# Results for crystals that contain nitrogen: Fermi velocity and density of states near the Fermi level

The following table holds calculated Fermi velocity and density of states near the Fermi level for 11 crystals that contain nitrogen. The calculations used PBEsol and were run in FLEUR. Relaxation of the crystal structures had been done with r2SCAN before the present calculations. The mean atomic mass requires no calculation of the crystal. It follows from the formula alone.

| crystal | structure | mean Fermi velocity (×10⁵ m/s) | mean atomic mass (u) | DOS within 0.2 eV of the Fermi level (states/eV per atom) |
|---|---|---|---|---|
| TiN | WC type | 2.6 | 30.94 | 0.737 |
| TiNbN2 | Pmm2 | 2.8 | 42.20 | 0.612 |
| CdSiN2 | P-6m2 | 4.0 | 42.13 | 0.438 |
| HfVN2 | R-3m | 4.4 | 64.36 | 0.479 |
| TiN | P6_3/mmc | 4.8 | 30.94 | 0.496 |
| VMoN2 | P-3m1 | 4.9 | 43.73 | 0.482 |
| ZrMoCN | R3m | 4.9 | 53.30 | 0.383 |
| TiN | zinc blende | 5.0 | 30.94 | 0.443 |
| Nb2SiN | P4/mmm | 5.5 | 56.98 | 0.605 |
| LaZrN2 | R-3m | 7.2 | 64.54 | 0.275 |
| LuZrN2 | R-3m | 8.2 | 73.55 | 0.238 |

Of the crystals in the table, LuZrN2 has the highest Fermi velocity, 8.2 ×10⁵ m/s, and TiN (WC type) the lowest Fermi velocity, 2.6 ×10⁵ m/s. As a tendency, the Fermi velocity is lower in those crystals whose density of states near the Fermi level is higher. The tendency does not hold for Nb2SiN and CdSiN2. Although Nb2SiN has a higher density of states near the Fermi level (0.605 states/eV per atom, compared with 0.438 states/eV per atom), its Fermi velocity is higher: 5.5 ×10⁵ m/s against 4.0 ×10⁵ m/s. For TiNbN2 and Nb2SiN, the density of states near the Fermi level is almost the same (0.612 states/eV per atom and 0.605 states/eV per atom), while the Fermi velocity is 2.8 ×10⁵ m/s for the first and 5.5 ×10⁵ m/s for the second. The mean Fermi velocity is 6.8 ×10⁵ m/s for the 3 crystals that contain zirconium and 4.2 ×10⁵ m/s for the others.